The table lists the calculated density, formation energy and volume per atom of 15 crystals of three elements, obtained with r2SCAN+SOC in the unnamed plane-wave code. The mean atomic mass follows from the formula and is not a calculated result.

| crystal | structure | density (g/cm³) | formation energy (eV/atom) | volume per atom (Å³) | mean atomic mass (u) |
|---|---|---|---|---|---|
| Sc2HfN3 | P-3m1 | 7.52 | -2.1613 | 11.43 | 51.74 |
| Sc2ZrN3 | P-3m1 | 5.33 | -2.1494 | 11.59 | 37.19 |
| Sc2TiN3 | P-3m1 | 4.68 | -2.1190 | 10.63 | 29.97 |
| LuPd2Sn | Heusler | 11.38 | -0.8973 | 18.48 | 126.63 |
| ScPd2Sn | Heusler | 8.95 | -0.8969 | 17.47 | 94.13 |
| TiPd2Sn | Heusler | 9.54 | -0.6116 | 16.52 | 94.85 |
| TiNbSi4 | F222 | 4.90 | -0.5321 | 14.29 | 42.19 |
| TiMoSi4 | F222 | 5.19 | -0.4727 | 13.66 | 42.69 |
| ZnSiP2 | I-42d | 3.41 | -0.4030 | 18.91 | 38.85 |
| TiWSi4 | F222 | 6.97 | -0.3810 | 13.66 | 57.34 |
| Ga4SbAs3 | Cm | 5.36 | -0.3604 | 24.23 | 78.18 |
| AlInAu6 | P4/mmm | 15.74 | -0.1507 | 17.46 | 165.45 |
| VSiC2 | R3m | 3.92 | -0.0388 | 10.91 | 25.76 |
| MoSiC2 | R3m | 5.30 | 0.2190 | 11.61 | 37.01 |
| WSiC2 | R3m | 8.44 | 0.2509 | 11.61 | 58.99 |

The volume per atom is largest for Ga4SbAs3 (24.23 Å³) and smallest for Sc2TiN3 (10.63 Å³). As a tendency, a higher mean atomic mass is found together with a larger volume per atom.

Against this tendency, ZnSiP2 has a larger volume per atom than WSiC2 (18.91 Å³ and 11.61 Å³) and still a lower mean atomic mass (38.85 u and 58.99 u). Going down the group in Sc2TiN3 10.63 Å³, Sc2ZrN3 11.59 Å³, Sc2HfN3 11.43 Å³, with only one element replaced, the volume per atom shows no consistent direction. Crystals that contain nitrogen (3 in the table) average 11.22 Å³ in volume per atom, the others 15.73 Å³.